Computed mean nearest-neighbour distance, electron affinity and minimum direct gap for films that contain indium

Calculations with Quantum ESPRESSO at the PBE level yielded the mean nearest-neighbour distance, electron affinity and minimum direct gap reported below for 10 films that contain indium.

```
crystal            crystal structure                     film  mean nearest-neighbour distance (Å)  electron affinity (eV)  minimum direct gap (eV)
Al2InAsP2(010)                     –  12 Å, As at the surface                                 2.41                    4.26                    1.735
GaIn5P6(10-10)                  P31m                   18.7 Å                                 2.49                    4.15                    0.964
AlGaInP3(010)                     Cm                    6.0 Å                                 2.39                    4.79                    0.926
GaInBi2(11-20)                  P3m1                    9.4 Å                                 2.82                    3.90                    0.435
GaInAsP(010)                  Pmc2_1                   21.5 Å                                 2.47                    4.24                    0.566
AlInP2(11-20)                    R3m                    4.0 Å                                 2.36                    3.67                    2.150
InBi(110)                          –  10 Å, Bi at the surface                                 2.95                    3.98                    0.168
InSb(110)                          –   9 Å, Sb at the surface                                 2.86                    3.87                    0.703
Ga4InAs2P3(11-20)                R3m                    4.0 Å                                 2.37                    3.67                    1.895
In2SbP(110)                        –   8 Å, Sb at the surface                                 2.61                    3.65                    0.629
```

In general, a larger minimum direct gap goes along with a smaller mean nearest-neighbour distance in this set. This trend does not hold for every pair, however. Of InSb(110) and GaInAsP(010), InSb(110) has the larger minimum direct gap (0.703 eV against 0.566 eV), yet its mean nearest-neighbour distance (2.86 Å) is larger than that of GaInAsP(010) (2.47 Å). The 3 crystals that contain aluminium have a mean minimum direct gap of 1.604 eV, while the remaining ones average 0.766 eV. The minimum direct gap is largest for AlInP2(11-20) (2.150 eV) and smallest for InBi(110) (0.168 eV).